Sulfur vacancies compared by gap between filled and empty levels and defect formation energy

Here we look at 12 sulfur vacancies. For each one, the gap between filled and empty levels and defect formation energy were computed with PBEsol, using GPAW, and the results are collected in the table.

| crystal | crystal structure | defect | gap between filled and empty levels (eV) | defect formation energy (eV) |
|---|---|---|---|---|
| MgS | rock salt | S vacancy, cell of 31 atoms | 1.294 | 1.3 |
| Sn2TeS3 | R-3m | S vacancy, cell of 23 atoms | 0.000 | 1.3 |
| SnSeS | I4_1md | S vacancy, cell of 23 atoms | 0.121 | 1.5 |
| Ga2SeS2 | I4_1md | S vacancy, cell of 39 atoms | 1.887 | 2.1 |
| GeSnSeS | R3m | S vacancy, cell of 27 atoms | 0.000 | 2.1 |
| LiHS | Pmc2_1 | S vacancy (site 2 of 2), cell of 23 atoms | 3.441 | 2.2 |
| FeS2 | Pnnm | S vacancy, cell of 23 atoms | 0.000 | 2.4 |
| CdS | zinc blende | S vacancy, cell of 31 atoms | 1.804 | 2.9 |
| Zn5CdS6 | P3m1 | S vacancy (site 2 of 6), cell of 47 atoms | 1.417 | 3.7 |
| ZnS | P6_3mc | S vacancy (site 2 of 2), cell of 31 atoms | 1.625 | 3.8 |
| Y2ZnS4 | spinel | S vacancy, cell of 27 atoms | 0.645 | 3.9 |
| MgZn2S3 | R3m | S vacancy (next to 1 Mg and 3 Zn), cell of 23 atoms | 1.288 | 4.0 |

Compare the S vacancy in MgS and the S vacancy in MgZn2S3. Their gap between filled and empty levels is almost identical (1.294 eV and 1.288 eV), while their defect formation energy differs clearly (1.3 eV and 4.0 eV). The gap between filled and empty levels and the defect formation energy do not follow each other in any clear way across these crystals. A mean defect formation energy of 3.9 eV for the 4 crystals that contain zinc stands against 2.0 eV for all the others.